I run PBE calculations in CP2K for 12 crystals of space group I-4, and the table shows the resulting mean nearest-neighbour distance and minimum direct gap.

| crystal | mean nearest-neighbour distance (Å) | minimum direct gap (eV) |
|---|---|---|
| SiCO4 | 1.44 | 8.18 |
| BPO4 | 1.49 | 7.55 |
| SnSiO4 | 1.70 | 3.43 |
| LiZnPS4 | 2.17 | 2.89 |
| ZnGa2S4 | 2.32 | 2.18 |
| ZrSi4C5 | 1.93 | 2.06 |
| Al5As4P | 2.44 | 2.02 |
| YV2InO8 | 1.84 | 1.94 |
| SiSnSe4 | 2.35 | 1.65 |
| HgAl2Se4 | 2.47 | 1.51 |
| ZnGa2Se4 | 2.47 | 1.33 |
| AsPS4 | 2.14 | 1.17 |

The minimum direct gap is largest for SiCO4, at 8.18 eV, and smallest for AsPS4, at 1.17 eV. Crystals with a larger mean nearest-neighbour distance mostly have a smaller minimum direct gap, though not without exception. Al5As4P and AsPS4 go against this: Al5As4P has the larger mean nearest-neighbour distance (2.44 Å against 2.14 Å), yet its minimum direct gap is larger, 2.02 eV against 1.17 eV.